## Calculated values of change in volume per atom, substitution energy and distance to the site's neighbours for gallium-doped crystals

Here we gather the calculated change in volume per atom, substitution energy and distance to the site's neighbours of 13 gallium-doped crystals. Every value was obtained with PET-OMat-S using UPET.

\begin{tabular}{lrrrrr}
\hline
crystal & crystal structure & defect & change in volume (\%) & substitution energy (eV) & mean distance to neighbours (Å) \\
\hline
Al7Cu & P2/m & Ga-doped, cell of 32 atoms & 0.284 & 0.097 & 2.8592 \\
VW3Si6Ge2 & C2/m & Ga-doped, cell of 36 atoms & 0.601 & 0.670 & 2.6790 \\
Cr3Si & Pm-3n & Ga-doped, cell of 32 atoms & 0.838 & 1.329 & 2.5606 \\
SiGe & P-6m2 & Ga-doped, cell of 32 atoms & 0.657 & 0.301 & 2.4185 \\
Sn4As3 & R-3m & Ga-doped, cell of 28 atoms & -1.978 & 0.216 & 2.6492 \\
Y3InN4 & I4/mmm & Ga-doped, cell of 32 atoms & -0.107 & 0.137 & 2.4554 \\
Si3Ge5Sn2 & Cm & Ga-doped, cell of 30 atoms & -1.580 & -0.205 & 2.4789 \\
Al4Ag & P-6m2 & Ga-doped, cell of 40 atoms & 0.284 & 0.054 & 2.8831 \\
Al6C3N2 & R-3m & Ga-doped, cell of 44 atoms & 0.303 & 1.208 & 1.9450 \\
NiSi & Pnma & Ga-doped, cell of 32 atoms & 0.639 & 0.238 & 2.4968 \\
Si5GeC4 & Imm2 & Ga-doped, cell of 30 atoms & 0.979 & 0.618 & 2.0309 \\
RhSi & P2\_13 & Ga-doped, cell of 32 atoms & 0.564 & 0.101 & 2.5878 \\
SiSn3C4 & P-43m & Ga-doped, cell of 32 atoms & -1.272 & -0.154 & 2.0900 \\
\hline
\end{tabular}

On the whole, the substitution energy and the change in volume per atom rise together: where the substitution energy is higher, the change in volume per atom is mostly larger too, with some exceptions. Ga-doped Sn4As3 and Ga-doped Al4Ag run against this tendency. Ga-doped Sn4As3 has the higher substitution energy (0.216 eV against 0.054 eV), while its change in volume per atom of -1.978 % is smaller than the 0.284 % of Ga-doped Al4Ag. Ga-doped Si5GeC4 stands out with a change in volume per atom of 0.979 %, the largest in the table, while the change in volume per atom of Ga-doped Sn4As3, at -1.978 %, is the smallest.

The defect energies refer to neutral defects, with atoms exchanged with the pure elements.